**Calculated volume per atom and density of crystals of four elements**

The volume per atom and density of 7 crystals of four elements were calculated with PET-OMat-S. The program was UPET 0.3.1. The results are in the table. The mean atomic mass needs no calculation of the crystal. The formula is enough.

```
crystal             volume per atom (Å³)  density (g/cm³)  mean atomic mass (u)
Na2ScBiSb (P4/nmm)                 31.45            4.453                  84.3
Zn3Pd3GeSn (Pm)                    16.11            9.107                  88.3
Zr2TiNbN2 (Amm2)                   14.67            6.625                  58.5
ZrHf2SiO8 (Cmmm)                   11.52            7.259                  50.4
MnFe2Ni12Pt (R-3m)                 11.39            9.714                  66.6
ZrCrMo4N6 (P3m1)                   10.19            8.301                  50.9
FeCo3Ni4B4 (Amm2)                   8.70            8.125                  42.6
```

The volume per atom ranges from 8.70 Å³ for FeCo3Ni4B4 to 31.45 Å³ for Na2ScBiSb. Crystals with a higher mean atomic mass mostly have a larger volume per atom as well. Zn3Pd3GeSn has a higher mean atomic mass than Na2ScBiSb (88.3 u against 84.3 u). Yet its volume per atom is smaller: 16.11 Å³ against 31.45 Å³.